### Sheets that contain hafnium: ionisation energy, band gap and electron affinity

11 sheets that contain hafnium, each with its ionisation energy, band gap and electron affinity. The numbers come from my optB88-vdW calculations in CP2K. The structures were relaxed beforehand with PBE+D3(BJ).

| crystal | form | ionisation energy (eV) | band gap (eV) | electron affinity (eV) |
|---|---|---|---|---|
| ZrHf2S6 | single layer | 6.78 | 1.208 | 5.569 |
| HfTiS4 | single layer | 6.38 | 0.431 | 5.953 |
| ZrHf3Se8 | single layer | 5.77 | 0.535 | 5.236 |
| Hf2Se3S | 3 layers | 5.90 | 0.602 | 5.294 |
| Hf3SeS5 | 2 layers | 6.33 | 0.979 | 5.354 |
| HfSn2Se6 | 2 layers | 6.12 | 0.301 | 5.821 |
| ZrHfN2Cl2 | single layer | 6.97 | 2.114 | 4.852 |
| ZrHfSn2S8 | 2 layers | 6.84 | 1.239 | 5.596 |
| ZrHfS4 | 3 layers | 6.74 | 1.050 | 5.692 |
| ZrHf3N4Cl4 | 2 layers | 6.93 | 2.158 | 4.774 |
| HfBrN | 2 layers | 6.45 | 2.302 | 4.153 |

ZrHfN2Cl2 has the highest ionisation energy in the table, 6.97 eV. ZrHf3Se8 has the lowest, 5.77 eV. Crystals with a higher ionisation energy mostly have a larger band gap too.

One exception: ZrHfSn2S8 has a higher ionisation energy than HfBrN, 6.84 eV against 6.45 eV, but its band gap is smaller, 1.239 eV against 2.302 eV. I see one more departure in HfTiS4 and Hf2Se3S. Although HfTiS4 has the higher ionisation energy at 6.38 eV (Hf2Se3S: 5.90 eV), the band gap of HfTiS4 is smaller, at 0.431 eV compared with 0.602 eV for Hf2Se3S. I split the table: 4 crystals contain selenium, with a mean ionisation energy of 6.03 eV. The rest have a mean of 6.73 eV.